For 10 crystals that contain carbon, volume per atom and formation energy were calculated with PBEsol, using Quantum ESPRESSO 7.5. The results are collected below.

```
crystal           volume per atom (Å³)  formation energy (eV/atom)
Na6TeC (P-6m2)                  25.008                       0.215
Zr6CO (P312)                    18.010                      -0.976
Nb6P5C (P2/m)                   15.117                      -0.701
Nb3Al2WC2 (P3m1)                13.995                      -0.466
Nb3CS2 (P-3m1)                  13.992                      -0.763
TiSi3C4 (P3m1)                  10.944                      -0.168
Nb2CN (Imma)                    10.783                      -0.945
Si3CN4 (Pm)                     10.629                      -0.500
FeCN2 (Cmcm)                     9.645                       0.159
Si2SnCO8 (Pmmm)                  8.853                      -1.364
```

The formation energy ranges from -1.364 eV/atom for Si2SnCO8 to 0.215 eV/atom for Na6TeC. Knowing the formation energy of a crystal in this table says little about its volume per atom.